We calculated the bulk moduli of 7 crystals of two elements with PBEsol, using the unnamed plane-wave code, and collected the results in the table below. The mean atomic mass in the table comes straight from the formula, not from the calculations.

```
crystal,structure,bulk modulus (GPa),mean atomic mass (u)
WIr,Pmma,363,188
Ta2Si,I4/mcm,228,130
TaRu3,P6_3/mmc,302,121
AgZn,P4/mmm,115,87
TiSi2,Fddd,152,35
CaSi2,I4_1/amd,62,32
Na2O,antifluorite,48,21
```

Broadly speaking, the crystals whose bulk modulus is higher are also the ones whose mean atomic mass is higher. For TaRu3 against Ta2Si it works the other way: the higher bulk modulus belongs to TaRu3 (302 GPa against 228 GPa), but the mean atomic mass of TaRu3 is lower (121 u against 130 u).